### Table of formation energy, density and mean nearest-neighbour distance for crystals that contain tantalum

The 11 crystals that contain tantalum in this table are compared by formation energy, density and mean nearest-neighbour distance. The calculations used rev-vdW-DF2 and were run in VASP 6.6.1. Calculations of this kind do not show whether all of these crystals can be made. Some of them exist only on paper.

| crystal | formation energy (eV/atom) | density (g/cm³) | mean nearest-neighbour distance (Å) |
|---|---|---|---|
| TaN (WC type) | −1.34 | 14.95 | 2.2298 |
| Ta2NbN3 (R32) | −1.32 | 12.63 | 2.2246 |
| HfTaSe2S2 (P2/m) | −1.24 | 7.39 | 2.5346 |
| Ti2TaReS8 (P2/m) | −1.12 | 5.27 | 2.4209 |
| TaW3Se3S5 (P3m1) | −0.85 | 8.11 | 2.4745 |
| TaNb2MoSe8 (Pmm2) | −0.80 | 6.99 | 2.5849 |
| TaNbW2Se8 (Pmm2) | −0.69 | 8.27 | 2.5722 |
| TaReSe4 (P2/m) | −0.45 | 9.04 | 2.5596 |
| TaRuTe4 (P2/m) | −0.19 | 8.37 | 2.7079 |
| TaSi6Ge2C5 (R3m) | 0.12 | 4.86 | 2.0541 |
| TaSi2C3 (Imm2) | 0.28 | 6.53 | 1.8219 |

TaRuTe4 has the largest mean nearest-neighbour distance in the table (2.7079 Å). The smallest mean nearest-neighbour distance is found for TaSi2C3 (1.8219 Å). Sorted by mean nearest-neighbour distance, the crystals show no systematic order in density.